## Density and volume per atom for a set of crystals of space group R-3m

Below are calculated density and volume per atom for 14 crystals of space group R-3m. The calculations used MACE-MPA-0 and ran in MACE 0.3.16. The mean atomic mass is simply worked out from the chemical formula, not from the calculations.

\begin{tabular}{lrrr}
\hline
crystal & density (g/cm³) & mean atomic mass (u) & volume per atom (Å³) \\
\hline
Na2CdSe2O6 & 4.01 & 37 & 15.507 \\
ZnSnN2 & 7.55 & 53 & 11.670 \\
CeTiS2 & 5.60 & 63 & 18.678 \\
NiIr & 16.13 & 125 & 12.919 \\
Ni3Cu3Sn2 & 9.22 & 76 & 13.602 \\
Li7AuO4 & 3.22 & 26 & 13.300 \\
Li2Co3SbO8 & 5.16 & 31 & 10.132 \\
Na3AgO2 & 2.80 & 35 & 20.628 \\
Zr2Hf2SnS10 & 5.40 & 65 & 20.056 \\
Hf5P4C & 10.33 & 103 & 16.531 \\
CsIrS2 & 6.04 & 97 & 26.752 \\
Zr2V3Mn & 6.74 & 65 & 16.012 \\
Al2CoB6 & 4.05 & 20 & 8.106 \\
ZrHfSe4 & 7.37 & 98 & 21.997 \\
\hline
\end{tabular}

As a rule, the mean atomic mass goes up with the density. It is a tendency, not a law. ZnSnN2 and CsIrS2 go against the trend. The density is 7.55 g/cm³ for ZnSnN2 and 6.04 g/cm³ for CsIrS2. But the mean atomic mass is 53 u for ZnSnN2 and 97 u for CsIrS2, so it is lower for ZnSnN2. The volume per atom of CsIrS2 is 26.752 Å³. For ZnSnN2 it is 11.670 Å³. This is why CsIrS2 ends up less dense than ZnSnN2, even though its atoms weigh more. Al2CoB6 breaks the pattern too when set beside Na3AgO2. It has the higher density of the two, 4.05 g/cm³ against 2.80 g/cm³. Its mean atomic mass of 20 u is still lower than the 35 u found for Na3AgO2. Why is Na3AgO2 less dense than Al2CoB6, when its atoms are heavier? They take up more room: 20.628 Å³ per atom against 8.106 Å³. That extra room more than makes up for the extra mass. 4 crystals in the table contain oxygen. Their mean density is 3.80 g/cm³. For the rest, it is 7.84 g/cm³. The density ranges from 2.80 g/cm³ for Na3AgO2 up to 16.13 g/cm³ for NiIr.